We look at the basal-plane thermal expansion coefficient at 300 K, elastic constant C13 and elastic constant C12 of 11 crystals that contain oxygen. The numbers are calculated, not measured. The method is r2SCAN, and the program is VASP.

| crystal | structure | basal-plane thermal expansion coefficient at 300 K (×10⁻⁶/K) | C13 (GPa) | C12 (GPa) |
|---|---|---|---|---|
| CoPtO2 | R-3m | 6.21 | 159 | 167 |
| Al2O3 | R-3c | 4.97 | 122 | 163 |
| TiO2 | I4_1/amd | 3.86 | 151 | 150 |
| CoPdO2 | R-3m | 6.84 | 143 | 138 |
| SrAuO2 | P4/mmm | 8.61 | 31 | 137 |
| BeO | P4_2/mnm | 5.09 | 112 | 136 |
| La2O3 | P-3m1 | 11.28 | 86 | 130 |
| SrAgO2 | P4/mmm | 9.11 | 29 | 112 |
| MgHgO2 | R-3m | 13.76 | 56 | 51 |
| CaHgO2 | R-3m | 11.34 | 57 | 39 |
| SiO2 | P3_221 | 12.12 | 13 | 8 |

A larger basal-plane thermal expansion coefficient at 300 K usually means a lower elastic constant C12 in this table. The link is a tendency, not an exact one. One exception is CoPtO2 against TiO2. CoPtO2 has the larger basal-plane thermal expansion coefficient at 300 K (6.21 ×10⁻⁶/K against 3.86 ×10⁻⁶/K). Yet its elastic constant C12 is higher: 167 GPa against 150 GPa. CoPdO2 and BeO give another counterexample. Here CoPdO2 has a larger basal-plane thermal expansion coefficient at 300 K than BeO, at 6.84 ×10⁻⁶/K versus 5.09 ×10⁻⁶/K. But the elastic constant C12 of CoPdO2 is higher, at 138 GPa versus 136 GPa.